Calculated values: lattice parameter a, band gap and density of crystals of space group P-3m1

Calculations with PBEsol+D3 in GPAW 26.7.0 supplied the lattice parameter a, band gap and density of the 8 crystals of space group P-3m1 shown in the table. The mean atomic mass is determined by the formula and is independent of the calculations.

| crystal | a (Å) | mean atomic mass (u) | band gap (eV) | density (g/cm³) |
|---|---|---|---|---|
| Lu2O3 | 3.548 | 79.6 | 3.85 | 10.7 |
| Al2SeS | 3.621 | 41.2 | 1.04 | 3.0 |
| GaInS2 | 3.692 | 62.2 | 1.00 | 4.5 |
| GaInSe2 | 3.852 | 85.6 | 0.42 | 5.5 |
| La2O3 | 3.899 | 65.2 | 3.78 | 6.9 |
| Ga2TeSe | 3.899 | 86.5 | 0.34 | 5.5 |
| CaAl2Si2 | 4.113 | 30.0 | 0.00 | 2.5 |
| GaInTe2 | 4.147 | 109.9 | 0.00 | 5.8 |

On the whole, the band gap falls as the lattice parameter a rises, though the trend admits exceptions. La2O3 has a larger lattice parameter a than GaInS2 (3.899 Å against 3.692 Å), yet its band gap is larger, at 3.78 eV against 1.00 eV. Replacing one element by the heavier members of its group raises the lattice parameter a at every step: GaInS2 3.692 Å, GaInSe2 3.852 Å, GaInTe2 4.147 Å.